### Table of ionisation energy, minimum direct gap and electron affinity for films that contain tin

Below are the ionisation energy, minimum direct gap and electron affinity of 8 films that contain tin. The values come from LDA calculations done in GPAW, not from measurement. We did not relax the structures with the same method: that step was done with PBE.

```
crystal           crystal structure              film  ionisation energy (eV)  minimum direct gap (eV)  electron affinity (eV)
Si3Sn(11-20)                   P3m1  12.2 Å, H-capped                   4.547                     1.21                   3.800
GeSn(110)               zinc blende  11.0 Å, H-capped                   4.605                     0.20                   4.407
SnC(110)                zinc blende   9.0 Å, H-capped                   4.688                     1.71                   2.982
SnPbSeS(11-20)                  R3m             8.5 Å                   4.800                     1.10                   3.828
SnPbSe2(100)                 P4/nmm             6.5 Å                   4.811                     0.96                   4.331
SnPbO2(110)                    Imma             7.9 Å                   4.922                     1.79                   3.560
Ge2Sn2Te3Se(010)                 Cm            10.8 Å                   4.964                     0.66                   4.377
SnF2(001)                  P4_12_12             6.3 Å                   5.565                     2.97                   2.890
```

The largest minimum direct gap belongs to SnF2(001), at 2.97 eV. The smallest belongs to GeSn(110), at 0.20 eV. As a rule, the electron affinity tends to be smaller where the minimum direct gap is larger. Against the tendency, the electron affinity of SnPbO2(110) is larger than that of SnC(110) (3.560 eV against 2.982 eV), even though SnPbO2(110) has the larger minimum direct gap (1.79 eV against 1.71 eV).